Ionisation energy, mean nearest-neighbour distance and minimum direct gap in a set of films that contain calcium

This table collects calculated ionisation energy, mean nearest-neighbour distance and minimum direct gap for 8 films that contain calcium, obtained with PBE in Quantum ESPRESSO 7.5.

```
crystal           crystal structure                     film  ionisation energy (eV)  mean nearest-neighbour distance (Å)  minimum direct gap (eV)
Ca4ZnO5(110)                   I4/m                   21.1 Å                   3.611                                 2.25                    2.330
CaMgSn2O6(0001)                   –  10 Å, Ca at the surface                   3.633                                 2.06                    2.688
CaAl2SiPb(11-20)               P3m1                    4.3 Å                   4.251                                 2.66                    0.763
CaCN2(11-20)                   R-3m                    7.4 Å                   4.666                                 1.52                    3.178
CaSe(001)                 rock salt                   17.9 Å                   4.798                                 2.95                    2.162
CaZrO3(100)                    Pnma                    5.8 Å                   5.569                                 2.05                    3.525
CaSnO3(001)                    Pnma                    8.4 Å                   6.065                                 2.12                    1.339
CaV2O6(110)                    C2/m                   10.4 Å                   7.282                                 1.77                    2.532
```

The largest minimum direct gap belongs to CaZrO3(100), at 3.525 eV, while CaAl2SiPb(11-20) has the smallest, at 0.763 eV. Crystals with a larger minimum direct gap mostly have a smaller mean nearest-neighbour distance. Ca4ZnO5(110) goes against this tendency: its minimum direct gap is larger than that of CaSnO3(001) (2.330 eV against 1.339 eV), yet its mean nearest-neighbour distance is larger (2.25 Å against 2.12 Å).